Comparing crystals of space group F-43m that contain bismuth by density, density of states near the Fermi level and formation energy

Here we look at 7 crystals of space group F-43m that contain bismuth. For each one, the table gives the density, density of states near the Fermi level and formation energy as calculated with r2SCAN using VASP.

| crystal | density (g/cm³) | DOS within 0.2 eV of the Fermi level (states/eV per atom) | formation energy (eV/atom) |
|---|---|---|---|
| KSrNbBiO6 | 6.0 | 0.170 | -2.3459 |
| Li2AuBi | 9.1 | 0.109 | -0.4699 |
| AuHg2Bi | 13.9 | 0.521 | 0.2078 |
| InAuPdBi | 12.1 | 0.826 | 0.1337 |
| Ag2AuBi | 12.4 | 0.474 | 0.1398 |
| NaCaNbBiO6 | 5.4 | 0.164 | -2.2081 |
| Ni2AuBi | 13.2 | 0.810 | 0.3986 |

One trend stands out: when the density is higher, the formation energy is in most cases higher too. Not every pair follows it. Compare KSrNbBiO6 and NaCaNbBiO6: the density of KSrNbBiO6 is 6.0 g/cm³, that of NaCaNbBiO6 is 5.4 g/cm³, but for the formation energy we find -2.3459 eV/atom for KSrNbBiO6 and -2.2081 eV/atom for NaCaNbBiO6, so the formation energy of KSrNbBiO6 is lower.